Calculated effective hole mass and band gap of crystals that contain germanium

Using SIESTA and RPBE, we calculated the effective hole mass and band gap for 10 crystals that contain germanium, and the table shows the results. For the geometry, an earlier relaxation with PBE was used.

```json
[
  {"crystal": "HfTi2Ge3O9 (P4mm)", "hole mass (mₑ)": 0.79, "band gap (eV)": 1.505},
  {"crystal": "Zr2HfGeS8 (Pmm2)", "hole mass (mₑ)": 0.51, "band gap (eV)": 0.304},
  {"crystal": "Si7Ge3 (Cm)", "hole mass (mₑ)": 0.18, "band gap (eV)": 0.534},
  {"crystal": "ZrHfGe2O8 (Pm)", "hole mass (mₑ)": 2.96, "band gap (eV)": 3.720},
  {"crystal": "Si3Ge3N8 (R-3m)", "hole mass (mₑ)": 0.82, "band gap (eV)": 2.561},
  {"crystal": "ScNbGe2O6 (Amm2)", "hole mass (mₑ)": 0.90, "band gap (eV)": 2.905},
  {"crystal": "Si3Ge (Cm)", "hole mass (mₑ)": 0.26, "band gap (eV)": 0.415},
  {"crystal": "Mg2GeSnO6 (R3)", "hole mass (mₑ)": 1.97, "band gap (eV)": 3.017},
  {"crystal": "Zn2GeSnO6 (R3)", "hole mass (mₑ)": 2.46, "band gap (eV)": 1.760},
  {"crystal": "Si7Ge3 (R3m)", "hole mass (mₑ)": 0.17, "band gap (eV)": 0.655}
]
```

ZrHfGe2O8 has the largest effective hole mass in the table, at 2.96 mₑ, and Si7Ge3 (R3m) the smallest, at 0.17 mₑ. Look down the table and a trend appears: crystals whose effective hole mass is larger usually have a band gap that is larger. Not every crystal fits. Zr2HfGeS8 has an effective hole mass of 0.51 mₑ and Si7Ge3 (R3m) one of 0.17 mₑ, so the effective hole mass of Zr2HfGeS8 is larger. Yet the band gap of Zr2HfGeS8 is smaller: 0.304 eV against 0.655 eV. Split the table in two. The 5 crystals that contain oxygen average 1.82 mₑ in effective hole mass, the others 0.39 mₑ. With RPBE, calculated band gaps are usually lower than the measured ones.